Listed below are 15 crystals of three elements together with their Poisson's ratio, linear thermal expansion coefficient at 300 K, estimated Vickers hardness and heat capacity at 300 K, as obtained from calculations with PET-OMAD-S in UPET.

```
crystal   structure  Poisson's ratio  linear thermal expansion at 300 K (×10⁻⁶/K)  estimated Vickers hardness (GPa)  isobaric heat capacity at 300 K (J/(K·mol of atoms))
In2SbAs         R3m            0.290                                          4.4                              3.31                                                 24.06
Al4Sb3P       P-43m            0.280                                          3.7                              4.47                                                 22.40
Ga2InAs3      I-4m2            0.282                                          6.2                              4.58                                                 23.63
In3BAs4       P-43m            0.293                                          5.4                              4.85                                                 22.90
Ga4SbAs3       P3m1            0.263                                          5.6                              4.97                                                 23.58
GaAl3As4        R3m            0.269                                          4.7                              5.49                                                 22.52
Ga3AlAs4        R3m            0.259                                          6.0                              5.59                                                 23.14
Al3InP4          Pm            0.291                                          3.9                              5.68                                                 21.29
Al4AsP3        P3m1            0.290                                          2.4                              5.91                                                 21.14
Al3AsP2        P3m1            0.282                                          3.0                              6.02                                                 21.25
Ga4SbP3       P-43m            0.255                                          5.8                              6.14                                                 22.61
Al4As3N       P-43m            0.288                                          3.6                              6.63                                                 21.14
AlB3P4        P-43m            0.229                                          3.6                             13.22                                                 17.20
GaAl3N4       P-4m2            0.258                                          3.4                             16.71                                                 16.09
AlB2N3       Cmc2_1            0.218                                          2.3                             30.37                                                 11.47
```

Of all crystals listed, Ga2InAs3 shows the largest linear thermal expansion coefficient at 300 K (6.2 ×10⁻⁶/K). At the other end of the range stands AlB2N3, with 2.3 ×10⁻⁶/K. In general, the heat capacity at 300 K is higher where the linear thermal expansion coefficient at 300 K is larger. The trend does not hold for all pairs. The linear thermal expansion coefficient at 300 K of Ga4SbP3 is larger than that of In2SbAs (5.8 ×10⁻⁶/K against 4.4 ×10⁻⁶/K), but its heat capacity at 300 K is lower (22.61 J/(K·mol of atoms) against 24.06 J/(K·mol of atoms)). Another case of this kind concerns AlB3P4 and Al3AsP2. The linear thermal expansion coefficient at 300 K of AlB3P4, at 3.6 ×10⁻⁶/K, is larger than the 3.0 ×10⁻⁶/K found for Al3AsP2. Nevertheless, its heat capacity at 300 K is lower, with 17.20 J/(K·mol of atoms) compared with 21.25 J/(K·mol of atoms). A comparison of group means shows that the 10 crystals that contain aluminium average 3.7 ×10⁻⁶/K in linear thermal expansion coefficient at 300 K, and the others 5.5 ×10⁻⁶/K.